**Magnesium interstitials: defect formation energy and maximum shift of a host atom**

The rows hold 10 magnesium interstitials. Their defect formation energy and maximum shift of a host atom are calculated values, obtained with PET-OMat-S in UPET.

```json
[
  {"crystal": "Mg3MnTe4", "crystal structure": "P-4m2", "defect": "Mg interstitial, cell of 33 atoms", "defect formation energy (eV)": 0.3, "max. shift of a host atom (Å)": 3.35},
  {"crystal": "Mg2SiSnN4", "crystal structure": "Pc", "defect": "Mg interstitial, cell of 33 atoms", "defect formation energy (eV)": 3.2, "max. shift of a host atom (Å)": 1.81},
  {"crystal": "MgCl2", "crystal structure": "P4_2/mnm", "defect": "Mg interstitial, −1% biaxial strain in the (001) plane, cell of 25 atoms", "defect formation energy (eV)": 3.1, "max. shift of a host atom (Å)": 1.76},
  {"crystal": "RbMgH3", "crystal structure": "cubic perovskite", "defect": "Mg interstitial, cell of 41 atoms", "defect formation energy (eV)": 4.5, "max. shift of a host atom (Å)": 1.21},
  {"crystal": "Mg", "crystal structure": "hcp", "defect": "Mg interstitial, cell of 37 atoms", "defect formation energy (eV)": 2.3, "max. shift of a host atom (Å)": 1.00},
  {"crystal": "CaMgC4", "crystal structure": "Cm", "defect": "Mg interstitial, cell of 25 atoms", "defect formation energy (eV)": 1.1, "max. shift of a host atom (Å)": 0.88},
  {"crystal": "MgPbTeSe", "crystal structure": "R3m", "defect": "Mg interstitial, cell of 29 atoms", "defect formation energy (eV)": 0.9, "max. shift of a host atom (Å)": 0.49},
  {"crystal": "Mg3SbAs", "crystal structure": "Pmm2", "defect": "Mg interstitial, cell of 31 atoms", "defect formation energy (eV)": 0.4, "max. shift of a host atom (Å)": 0.26},
  {"crystal": "MgO", "crystal structure": "P6_3/mmc", "defect": "Mg interstitial, cell of 33 atoms", "defect formation energy (eV)": 5.9, "max. shift of a host atom (Å)": 0.20},
  {"crystal": "Mg2Sn", "crystal structure": "antifluorite", "defect": "Mg interstitial, cell of 25 atoms", "defect formation energy (eV)": 0.9, "max. shift of a host atom (Å)": 0.11}
]
```

At the top for defect formation energy stands the Mg interstitial in MgO, with 5.9 eV. At the bottom stands the Mg interstitial in Mg3MnTe4, with 0.3 eV. Here the maximum shift of a host atom of a crystal does not help to predict its defect formation energy. These defect energies assume no charge and exchange of atoms with the pure elements.